Calculated maximum atomic spin moment and maximum gap near the Fermi level of point defects in crystals that contain potassium

For 9 point defects in crystals that contain potassium, the table reports the maximum atomic spin moment and maximum gap near the Fermi level as calculated with LDA in SIESTA 5.4.2. The calculations use crystal structures relaxed beforehand with another method, PBEsol.

```
crystal   crystal structure                                                                defect  max. spin moment of an atom (μB)  max. gap near the Fermi level (eV)
CsKMnH6               F-43m                                            Cr-doped, cell of 36 atoms                               2.9                                1.87
K4IrO4                 I4/m                                     Ir interstitial, cell of 37 atoms                               1.5                                0.22
K3AuO                 Pm-3m                                             N-doped, cell of 35 atoms                               1.1                                0.43
RbK2Cl3              I4/mmm                                             S-doped, cell of 30 atoms                               0.9                                3.71
KCl               rock salt                                            Se-doped, cell of 32 atoms                               0.9                                3.66
K2TaSbO6              Fm-3m                             close pair of N dopants, cell of 40 atoms                               0.8                                0.90
KI                     Immm  Se-doped, −2.25% biaxial strain in the (110) plane, cell of 32 atoms                               0.8                                3.31
K2PtI6               P4/mnc                                            Te-doped, cell of 36 atoms                               0.6                                0.29
K2MgH4               I4/mmm                         5% O, +3.6% biaxial strain in the (001) plane                               0.1                                3.29
```

The maximum gap near the Fermi level and the maximum atomic spin moment show no clear relation in this table. The maximum gap near the Fermi level ranges from 0.22 eV for the Ir interstitial in K4IrO4 to 3.71 eV for S-doped RbK2Cl3.